We calculated the minimum direct gaps of 16 crystals that contain oxygen with PBE in GPAW 26.7.0. The table reports the results. The structures used here were not relaxed with the same method. They had been relaxed with LDA first. Unlike the other columns, the mean atomic mass needs no calculation. The formula gives it.

```
crystal,structure,minimum direct gap (eV),mean atomic mass (u)
SiO2,P3_221,6.32,20
TiOF2,P4/mmm,2.23,25
InHO2,Pnnm,2.26,37
ZrGeO4,I-4m2,3.63,38
ZrGeO4,Cmmm,1.51,38
K2TaNbO6,P4/mmm,2.06,45
TaAlO4,P-4m2,3.13,45
ScTaO4,P-4m2,3.03,48
SnO2,Pbcn,1.59,50
HfGeO4,I-4m2,3.67,53
Rb2TaNbO6,P4/mmm,2.00,54
TaAg3Sb2O9,P-3m1,1.49,59
Cs2TaNbO6,P4/mmm,1.39,64
Hf3SnO8,P-43m,4.22,65
Hf3SnO8,Pmm2,3.06,65
HfO2,P3_121,4.65,70
```

Look at the minimum direct gap and mean atomic mass columns side by side. No clear trend appears in this set.